The band gaps of crystals of space group I-42d

For 6 crystals of space group I-42d, the band gaps were calculated with optB86b-vdW using VASP, and the results are collected in the following table. Prior to the calculations reported here, each structure was relaxed with PBEsol. Unlike the other columns, the mean atomic mass is not calculated but follows directly from the formula.

```
crystal	mean atomic mass (u)	band gap (eV)
GeSe2	77	1.33
MgSnP2	51	1.31
BeSnP2	47	0.87
ZnSnP2	62	0.83
CdSnP2	73	0.38
CuSnP2	61	0.00
```

Among these crystals, the largest band gap belongs to GeSe2 (1.33 eV) and the smallest band gap to CuSnP2 (0.00 eV). No clear relation between band gap and mean atomic mass appears in this table.